Exercise: density and mean nearest-neighbour distance for a set of crystals that contain copper

Consider the following 19 crystals that contain copper. Their density and mean nearest-neighbour distance were calculated using UPET at the PET-MAD-S 1.6 level, and the results are given in the table. The mean atomic mass is simply worked out from the formula, and so stands apart from the calculated values.

```json
[
  {"crystal": "CuAu2", "structure": "P-3m1", "density (g/cm³)": 15.9, "mean atomic mass (u)": 152.5, "mean nearest-neighbour distance (Å)": 2.671},
  {"crystal": "CuPtO2", "structure": "R-3m", "density (g/cm³)": 11.0, "mean atomic mass (u)": 72.7, "mean nearest-neighbour distance (Å)": 1.959},
  {"crystal": "Cu3Pd", "structure": "P4/mmm", "density (g/cm³)": 10.0, "mean atomic mass (u)": 74.3, "mean nearest-neighbour distance (Å)": 2.592},
  {"crystal": "CuAgPdGe", "structure": "F-43m", "density (g/cm³)": 9.9, "mean atomic mass (u)": 87.6, "mean nearest-neighbour distance (Å)": 2.671},
  {"crystal": "NiCu2Sn", "structure": "Pmmn", "density (g/cm³)": 9.4, "mean atomic mass (u)": 76.1, "mean nearest-neighbour distance (Å)": 2.593},
  {"crystal": "In3Cu2Ag5", "structure": "Pm", "density (g/cm³)": 9.1, "mean atomic mass (u)": 101.1, "mean nearest-neighbour distance (Å)": 2.725},
  {"crystal": "Cu3Ge", "structure": "Cu3Au type", "density (g/cm³)": 8.8, "mean atomic mass (u)": 65.8, "mean nearest-neighbour distance (Å)": 2.597},
  {"crystal": "TlCuO2", "structure": "P6_3/mmc", "density (g/cm³)": 8.1, "mean atomic mass (u)": 75.0, "mean nearest-neighbour distance (Å)": 1.932},
  {"crystal": "In5CuAgSn", "structure": "P4mm", "density (g/cm³)": 8.0, "mean atomic mass (u)": 108.0, "mean nearest-neighbour distance (Å)": 2.984},
  {"crystal": "Sc2CuAu", "structure": "P4/mmm", "density (g/cm³)": 7.9, "mean atomic mass (u)": 87.6, "mean nearest-neighbour distance (Å)": 2.881},
  {"crystal": "Cu2PdO4", "structure": "I4_1/a", "density (g/cm³)": 6.8, "mean atomic mass (u)": 42.5, "mean nearest-neighbour distance (Å)": 1.875},
  {"crystal": "Cu3Se2", "structure": "P-42_1m", "density (g/cm³)": 6.7, "mean atomic mass (u)": 69.7, "mean nearest-neighbour distance (Å)": 2.434},
  {"crystal": "CdCu2WO4", "structure": "I4mm", "density (g/cm³)": 6.0, "mean atomic mass (u)": 60.9, "mean nearest-neighbour distance (Å)": 1.996},
  {"crystal": "TiCdCu2Te4", "structure": "I-42m", "density (g/cm³)": 5.7, "mean atomic mass (u)": 99.7, "mean nearest-neighbour distance (Å)": 2.623},
  {"crystal": "KTaCu2Se4", "structure": "Ama2", "density (g/cm³)": 5.3, "mean atomic mass (u)": 82.9, "mean nearest-neighbour distance (Å)": 2.553},
  {"crystal": "CuH2", "structure": "rutile", "density (g/cm³)": 5.1, "mean atomic mass (u)": 21.9, "mean nearest-neighbour distance (Å)": 1.694},
  {"crystal": "CuScO2", "structure": "P6_3/mmc", "density (g/cm³)": 4.6, "mean atomic mass (u)": 35.1, "mean nearest-neighbour distance (Å)": 1.896},
  {"crystal": "Na6LiCuS4", "structure": "C2/m", "density (g/cm³)": 2.1, "mean atomic mass (u)": 28.1, "mean nearest-neighbour distance (Å)": 2.492},
  {"crystal": "CuBC4N4", "structure": "P-43m", "density (g/cm³)": 1.9, "mean atomic mass (u)": 17.8, "mean nearest-neighbour distance (Å)": 1.271}
]
```

The mean nearest-neighbour distance is largest for In5CuAgSn (2.984 Å) and smallest for CuBC4N4 (1.271 Å). The mean nearest-neighbour distance and the mean atomic mass broadly rise together: the crystals with a larger mean nearest-neighbour distance are, for the most part, those with a higher mean atomic mass. Compare Cu3Ge with TlCuO2: Cu3Ge has the larger mean nearest-neighbour distance, 2.597 Å as against 1.932 Å, and yet its mean atomic mass (65.8 u) is lower than that of TlCuO2 (75.0 u).